The following table gives calculated values of change in volume per atom and distance to the site's neighbours for 13 point defects in crystals that contain gallium. The calculations were carried out in VASP at the PBE+D3(BJ) level.

| crystal | crystal structure | defect | change in volume (%) | mean distance to neighbours (Å) |
|---|---|---|---|---|
| Ga2In2Se3S | P3m1 | Co-doped, cell of 32 atoms | -2.4 | 2.342 |
| Ga2In2SeS3 | P3m1 | Zn-doped, +1.5% biaxial strain in the (0001) plane, cell of 32 atoms | -2.4 | 2.487 |
| GaInTeSe | P3m1 | 12.5% P | -1.8 | 2.518 |
| GaIn3Te4 | P3m1 | 8.33% Cd | -1.4 | 2.804 |
| Ga2TeSe | Cm | Sb-doped, cell of 36 atoms | -1.2 | 2.630 |
| Ga3InSe4 | Cm | 16.7% Si | -0.9 | 2.449 |
| Ga4SeS3 | P3m1 | 25% Zn | 0.0 | 2.306 |
| GaIn3Se3S | P3m1 | 8.33% Sn, −2% biaxial strain in the (0001) plane | 0.1 | 2.621 |
| GaTe | P6_3/mmc | Ge-doped, cell of 32 atoms | 0.1 | 2.691 |
| GaInSe2 | P3m1 | 8.33% Ge | 0.3 | 2.588 |
| Ga4Se3S | P3m1 | 16.7% I | 1.7 | 2.891 |
| Ga3InS4 | P3m1 | Sb-doped, cell of 32 atoms | 2.7 | 2.826 |
| GaIn3Se4 | P3m1 | 25% Sb, −2% biaxial strain in the (0001) plane | 3.1 | 2.916 |

A general tendency emerges from the data, in that a larger distance to the site's neighbours is usually found in crystals with a larger change in volume per atom. One pair that departs from this trend is Ga4SeS3 with 25% Zn and GaInTeSe with 12.5% P. Although the change in volume per atom of Ga4SeS3 with 25% Zn is larger (0.0 % compared with -1.8 %), its distance to the site's neighbours of 2.306 Å is smaller than the 2.518 Å found for GaInTeSe with 12.5% P.